The table lists the density of states near the Fermi level and work function of 11 films that contain silicon, calculated with PBEsol in Quantum ESPRESSO. The crystal structures were relaxed with LDA before these calculations.

```
crystal          crystal structure                    film  DOS within 0.2 eV of the Fermi level (states/eV per atom)  work function (eV)
CoNiSi2(010)                Pmn2_1                  10.3 Å                                                       0.69               4.978
PtIrSi2(100)                     –  7 Å, Ir at the surface                                                       0.47               4.952
Pt2IrRuSi4(100)                  –  7 Å, Ru at the surface                                                       0.52               4.842
Ti2Ni2SiGe(100)             Pmn2_1                   7.3 Å                                                       0.99               4.504
MnSi(001)                    P2_13                   8.9 Å                                                       0.60               4.411
TiTaSi4(001)                     –  8 Å, Ta at the surface                                                       0.71               4.247
TiVSi4(001)                      –   8 Å, V at the surface                                                       0.69               4.134
HfSi(001)                     Pnma                  12.9 Å                                                       0.60               4.126
TiSi2(001)                       –  8 Å, Ti at the surface                                                       0.74               3.797
ZrTiSi4(001)                     –  8 Å, Zr at the surface                                                       0.53               3.485
LaMgSi(110)                 I4_1md                   7.7 Å                                                       0.66               3.435
```

No clear trend links the density of states near the Fermi level to the work function across these crystals. Pt2IrRuSi4(100) and ZrTiSi4(001) have nearly the same density of states near the Fermi level, 0.52 states/eV per atom and 0.53 states/eV per atom, but clearly different work functions: 4.842 eV and 3.485 eV.